Here are 15 films that contain lead. We calculated their ionisation energy and minimum direct gap with r2SCAN, using VASP. Structures first, then these numbers. The structures were relaxed with PBEsol.

| crystal | crystal structure | film | ionisation energy (eV) | minimum direct gap (eV) |
|---|---|---|---|---|
| PbF2(010) | Pnma | 3.9 Å | 7.159 | 5.161 |
| CdPbSe2(100) | Pmn2_1 | 8.1 Å | 5.409 | 1.615 |
| Pb4TeSe3(100) | C2/m | 21.4 Å | 5.274 | 0.849 |
| BaPbH2Cl2(100) | – | 9 Å, Pb at the surface | 5.143 | 2.652 |
| Sn4Pb2Te3Se3(110) | P2/m | 7.6 Å | 4.985 | 0.841 |
| Pb4Te2SeS(010) | C2/m | 4.4 Å | 4.901 | 1.686 |
| Pb2TeSe(11-20) | R-3m | 4.4 Å | 4.897 | 1.647 |
| SnPbTeS(11-20) | R3m | 8.6 Å | 4.635 | 1.141 |
| Pb5Te3Se2(010) | C2/m | 12.6 Å | 4.591 | 1.190 |
| PbTe(001) | rock salt | 9.7 Å | 4.569 | 1.011 |
| SnPb2TeSe2(100) | Imm2 | 8.7 Å | 4.553 | 0.776 |
| Pb2SeS(11-20) | R-3m | 10.6 Å | 4.475 | 0.227 |
| PbSe(110) | rock salt | 10.8 Å | 4.466 | 0.265 |
| CdPb3Te4(100) | C2/m | 14.6 Å | 4.280 | 1.060 |
| YAuPb(110) | half-Heusler | 4.8 Å | 3.835 | 0.518 |

- Which crystal has the largest minimum direct gap? That's PbF2(010), at 5.161 eV. The smallest belongs to Pb2SeS(11-20), at 0.227 eV.
- Put the ionisation energy next to the minimum direct gap. Mostly, when one goes up, so does the other.
- Here's an exception. The ionisation energy of Pb4TeSe3(100), 5.274 eV, is higher than the 4.897 eV of Pb2TeSe(11-20). Even so, the minimum direct gap of Pb4TeSe3(100) is smaller: 0.849 eV, where Pb2TeSe(11-20) has 1.647 eV.
- One more case is Sn4Pb2Te3Se3(110) against Pb5Te3Se2(010). The ionisation energy goes 4.985 eV for Sn4Pb2Te3Se3(110) and 4.591 eV for Pb5Te3Se2(010). The minimum direct gap goes 0.841 eV for Sn4Pb2Te3Se3(110) and 1.190 eV for Pb5Te3Se2(010). So Sn4Pb2Te3Se3(110) has the higher ionisation energy, but its minimum direct gap is smaller.